### Computed densities of states near the Fermi level for a set of crystals that contain copper

The table below lists the densities of states near the Fermi level of 12 crystals that contain copper, as calculated with PBEsol in FLEUR MaX-R8.1. These calculations start from structures relaxed with a different method, r2SCAN. The mean atomic mass listed for each crystal is fixed by its formula rather than computed.

| crystal | structure | mean atomic mass (u) | DOS within 0.2 eV of the Fermi level (states/eV per atom) |
|---|---|---|---|
| YCu | CsCl type | 76.23 | 0.59 |
| InCu5 | P-62m | 72.09 | 0.31 |
| Ni2Cu3 | C2/m | 61.60 | 0.80 |
| Al5NiCu | Cm | 36.74 | 0.34 |
| Ti3Cu2 | I4/mmm | 54.14 | 1.11 |
| InCu3 | Cu3Au type | 76.36 | 0.30 |
| CuS | zinc blende | 47.80 | 0.81 |
| Al3Cu | C2/m | 36.12 | 0.34 |
| AlCoCuIr | P3m1 | 85.42 | 0.93 |
| NbCu | R-3m | 78.23 | 0.87 |
| Cu3Ag3Sn2 | R3m | 93.96 | 0.23 |
| CuAu3Sn2 | Immm | 148.65 | 0.34 |

Of the crystals listed, Ti3Cu2 has the highest density of states near the Fermi level, 1.11 states/eV per atom, and Cu3Ag3Sn2 has the lowest density of states near the Fermi level, 0.23 states/eV per atom. When the mean atomic mass is compared with the density of states near the Fermi level across the table, no systematic trend emerges.